For 16 crystals that contain tin we computed the band gap and mean nearest-neighbour distance at the r2SCAN+D3(BJ) level in VASP 6.6.1. The results are given in the following table.

| crystal | structure | band gap (eV) | mean nearest-neighbour distance (Å) |
|---|---|---|---|
| SiSnC2 | P6_3mc | 1.94 | 1.9445 |
| CuSnO2 | P4mm | 0.00 | 2.0048 |
| MgSnN2 | P-6m2 | 0.00 | 2.1261 |
| SrSnO3 | I4/mcm | 2.58 | 2.1564 |
| ZnSn5O6 | P4mm | 0.62 | 2.1609 |
| SnPbO2 | Pmm2 | 0.32 | 2.2256 |
| SnCl4 | P-43m | 3.44 | 2.2980 |
| CaHg2SnO5 | P3m1 | 0.00 | 2.3043 |
| SnSeS | P6_3mc | 1.07 | 2.6277 |
| HfSn2Se5S | Cm | 0.57 | 2.6493 |
| TiSn3Se8 | C2/m | 0.00 | 2.6549 |
| HfSn4Se10 | P-3m1 | 0.84 | 2.7013 |
| Sn4Te5S3 | Pm | 0.00 | 2.7473 |
| AlSnTe3 | P-31m | 0.79 | 2.7719 |
| Sn2TeSe3 | P3m1 | 0.00 | 2.8285 |
| CsSnBr3 | cubic perovskite | 0.56 | 3.1392 |

Looking at the mean nearest-neighbour distance, CsSnBr3 comes out on top with 3.1392 Å, and SiSnC2 comes last with 1.9445 Å. The mean nearest-neighbour distance and the band gap appear unrelated in this table, at least in any clear way. The mean nearest-neighbour distance barely differs between SrSnO3 (2.1564 Å) and ZnSn5O6 (2.1609 Å), yet the band gap is 2.58 eV for the first and 0.62 eV for the second.